This table reports calculated mean nearest-neighbour distance and surface energy for 12 films with (0001) faces. The calculations used PET-OMat-S in UPET.

| crystal | crystal structure | film | mean nearest-neighbour distance (Å) | surface energy (J/m²) |
|---|---|---|---|---|
| ScCd3(0001) | P6_3/mmc | 4.8 Å | 2.97 | 0.71 |
| Ag3Au(0001) | P6_3/mmc | 7.2 Å | 2.92 | 0.73 |
| Ag(0001) | hcp | 7.2 Å | 2.92 | 0.72 |
| Li2MgPb(0001) | P6_3/mmc | 8.6 Å | 2.87 | 0.27 |
| HfTi3(0001) | P6_3/mmc | 9.3 Å | 2.83 | 1.69 |
| Ga(0001) | R-3m | 12.3 Å | 2.69 | 0.67 |
| TiPd3(0001) | P6_3/mmc | 6.8 Å | 2.68 | 1.50 |
| In3Ni2(0001) | P-3m1 | 16.1 Å | 2.65 | 0.95 |
| Cu(0001) | P6_3/mmc | 14.7 Å | 2.55 | 1.41 |
| Al3Ni2(0001) | P-3m1 | 14.6 Å | 2.43 | 1.67 |
| Gd2O3(0001) | R-3c | 5.0 Å | 2.16 | 1.07 |
| Sr3CrN3(0001) | P6_3/m | 10.4 Å | 2.10 | 0.46 |

Sorting the crystals by surface energy does not produce any clear ordering in mean nearest-neighbour distance. ScCd3(0001) has the largest mean nearest-neighbour distance in the table (2.97 Å), and Sr3CrN3(0001) the smallest mean nearest-neighbour distance (2.10 Å).